Table of band gaps, calculated with PBE0 in the unnamed code, covering 15 crystals that contain barium. These calculations use geometries relaxed earlier with PBE. The column of mean atomic mass was worked out from the formulae, not calculated.

```
crystal                 band gap (eV)  mean atomic mass (u)
Ba2HfTiO6 (Pmm2)                  4.7                  59.7
Ba2HfTiO6 (P4mm)                  4.8                  59.7
Ba3ZrSn2O9 (P-3m1)                4.8                  59.0
Ba2TaAlO6 (P4/mmm)                3.0                  57.9
Ba2TiSnO6 (P4/mmm)                4.0                  53.7
Ba2TiSnO6 (P4mm)                  4.6                  53.7
BaTi2PbO6 (Imm2)                  4.5                  53.6
BaSb2O6 (P-31m)                   5.2                  53.0
Ba2ZrTiO6 (P4mm)                  4.7                  51.0
K2BaSi4 (Ima2)                    2.3                  46.8
BaTiO3 (P4mm)                     4.0                  46.6
BaCaZr2O6 (Cmmm)                  5.4                  45.6
BaCaZr2O6 (Imm2)                  5.9                  45.6
BaCaZr2O6 (P4/mmm)                5.5                  45.6
Ba2NaLaTi4O12 (P4/mmm)            3.9                  41.0
```

Between the mean atomic mass and the band gap there is no clear connection in this set. Taking only the 3 crystals that contain calcium gives a mean band gap of 5.6 eV. All other entries give 4.2 eV.